Calculated distance to the site's neighbours, substitution energy and change in volume per atom for point defects in crystals that contain boron

The table lists the distance to the site's neighbours, substitution energy and change in volume per atom of 9 point defects in crystals that contain boron, calculated with PBE in VASP.

| crystal | crystal structure | defect | mean distance to neighbours (Å) | substitution energy (eV) | change in volume (%) |
|---|---|---|---|---|---|
| LaB4C2 | Amm2 | Ce-doped, cell of 28 atoms | 2.98 | 0.3 | −0.65 |
| CeB6 | Pm-3m | Nd-doped, cell of 28 atoms | 3.02 | 0.0 | 0.06 |
| GaB2P3 | I-4m2 | Si-doped, cell of 30 atoms | 2.04 | 1.0 | 0.09 |
| LaAl2Ru2B | P4/mmm | Cu-doped, cell of 24 atoms | 2.09 | 1.7 | −0.13 |
| B6As | R-3m | Ge-doped, cell of 28 atoms | 2.12 | 3.0 | 4.89 |
| InBN2 | P-4m2 | Cd-doped, cell of 32 atoms | 2.20 | 0.8 | −0.33 |
| Ni2B | I4/mcm | Zn-doped, cell of 24 atoms | 2.51 | 0.6 | 1.44 |
| MoB2 | P6_3/mmc | N-doped, cell of 48 atoms | 1.65 | 4.3 | −0.07 |
| B2AsN | P-4m2 | Te-doped, cell of 32 atoms | 2.15 | 3.7 | 2.73 |

The substitution energy ranges from 0.0 eV for Nd-doped CeB6 to 4.3 eV for N-doped MoB2. Distance to the site's neighbours and substitution energy mostly move in opposite directions here. One exception: Te-doped B2AsN has a larger distance to the site's neighbours than Si-doped GaB2P3 (2.15 Å against 2.04 Å), while its substitution energy is higher (3.7 eV against 1.0 eV).

Only neutral defects are considered, and atoms are exchanged with the pure elements in computing their energies.